Data set of crystals that contain boron: densities of states near the Fermi level

The table below gives densities of states near the Fermi level for 11 crystals that contain boron, calculated with rev-vdW-DF2 using CP2K 2026.2. All crystal structures were first relaxed with PBEsol, and the calculations were then done on those structures. The column with the mean atomic mass was not calculated. It is simply worked out from the chemical formula.

| crystal | structure | mean atomic mass (u) | DOS within 0.2 eV of the Fermi level (states/eV per atom) |
|---|---|---|---|
| FeNiB2 | P2_1/m | 34.0 | 0.378 |
| ScTaB2 | Pmn2_1 | 61.9 | 0.509 |
| LuNi2B2C | I4/mmm | 54.3 | 0.489 |
| YNi2B2C | I4/mmm | 40.0 | 0.474 |
| YSc2B2N5 | Immm | 27.0 | 0.170 |
| AgPbB | P6_3/mmc | 108.6 | 0.200 |
| AlB2 | P6/mmm | 16.2 | 0.124 |
| AgGeB | P6_3/mmc | 63.8 | 0.154 |
| InBP2 | R3m | 46.9 | 0.080 |
| Ti2BC | P2_1/m | 29.6 | 0.415 |
| RuOsB4 | Pmm2 | 55.8 | 0.215 |

- The density of states near the Fermi level ranges from 0.080 states/eV per atom for InBP2 to 0.509 states/eV per atom for ScTaB2.
- We see no clear connection between the density of states near the Fermi level and the mean atomic mass of these crystals.
- Averaging the density of states near the Fermi level over the 3 crystals that contain carbon gives 0.459 states/eV per atom. The same average over the other crystals gives 0.229 states/eV per atom.